Tabulated maximum zone-centre phonon frequency without LO shift, volume per atom and minimum optical phonon frequency for crystals that contain oxygen

Each of the 12 crystals that contain oxygen in the table has been treated with PBEsol in VASP, and the maximum zone-centre phonon frequency without LO shift, volume per atom and minimum optical phonon frequency given there are the results of these calculations.

| crystal | structure | max. phonon at Γ, no LO shift (cm⁻¹) | volume per atom (Å³) | min. optical phonon at Γ (cm⁻¹) |
|---|---|---|---|---|
| VO | Pm-3m | 562 | 9.716 | 192 |
| NaLiO | P4/nmm | 589 | 10.071 | 171 |
| NaSc2FeO6 | R-3 | 700 | 11.423 | 157 |
| Sc4ZnCdO8 | F-43m | 648 | 12.382 | 116 |
| Sr2VAlO6 | Fm-3m | 802 | 10.877 | 110 |
| SrRu2O6 | P-31m | 653 | 13.480 | 107 |
| Mg2SiSnO6 | Cm | 940 | 11.640 | 67 |
| YSbO4 | I4_1/amd | 806 | 14.589 | 47 |
| HfGeO4 | Amm2 | 992 | 23.505 | 11 |
| CaZrPb2O6 | P4mm | 713 | 14.789 | -90 |
| Ca2ZrTiO6 | I4/m | 821 | 12.033 | -142 |
| BaCaZr2O6 | Fm-3m | 835 | 14.273 | -193 |

Within this set, HfGeO4 shows the largest volume per atom and VO the smallest. The table shows a general tendency for the minimum optical phonon frequency to decrease with increasing volume per atom, even if individual crystals depart from it. The tendency is not without exceptions. Thus YSbO4 has a larger volume per atom than Ca2ZrTiO6 (14.589 Å³ against 12.033 Å³), yet its minimum optical phonon frequency is higher: 47 cm⁻¹ compared with -142 cm⁻¹. Another departure concerns HfGeO4, whose volume per atom of 23.505 Å³ is larger than the 14.273 Å³ of BaCaZr2O6. Even so, the minimum optical phonon frequency of HfGeO4 (11 cm⁻¹) is higher than that of BaCaZr2O6 (-193 cm⁻¹). When a phonon frequency in the table is negative, it stands for an imaginary frequency. The structure in question is then not stable in this form.